Crystals that contain hydrogen, with Young's modulus, volume per atom and maximum zone-centre phonon frequency without LO shift

Given below are Young's modulus, volume per atom and maximum zone-centre phonon frequency without LO shift of 8 crystals that contain hydrogen, as calculated with PET-OMat-S using UPET.

| crystal | structure | Young's modulus (GPa) | volume per atom (Å³) | max. phonon at Γ, no LO shift (cm⁻¹) |
|---|---|---|---|---|
| BaSiBH | P3m1 | 125.20 | 16.3 | 2027.70 |
| ZrCo2SnH6 | Amm2 | 81.12 | 8.7 | 1531.98 |
| TaVH | Cm | 117.29 | 11.4 | 1505.54 |
| ZrCoH2 | Cmmm | 177.19 | 8.8 | 1379.70 |
| ZrHfH2 | Pmm2 | 59.41 | 12.8 | 1329.30 |
| LaGdH6 | R-3m | 91.74 | 10.0 | 1117.64 |
| CoHSe2 | Cmcm | 62.78 | 16.8 | 990.26 |
| NaH | rock salt | 43.18 | 14.1 | 468.85 |

At 2027.70 cm⁻¹, the maximum zone-centre phonon frequency without LO shift of BaSiBH is the highest in the table. The lowest is that of NaH, at 468.85 cm⁻¹. Where the Young's modulus is higher, the maximum zone-centre phonon frequency without LO shift is usually higher as well. Against this trend, the maximum zone-centre phonon frequency without LO shift of ZrCoH2 (1379.70 cm⁻¹) is lower than that of ZrCo2SnH6 (1531.98 cm⁻¹), even though the Young's modulus of ZrCoH2 (177.19 GPa) is higher than that of ZrCo2SnH6 (81.12 GPa).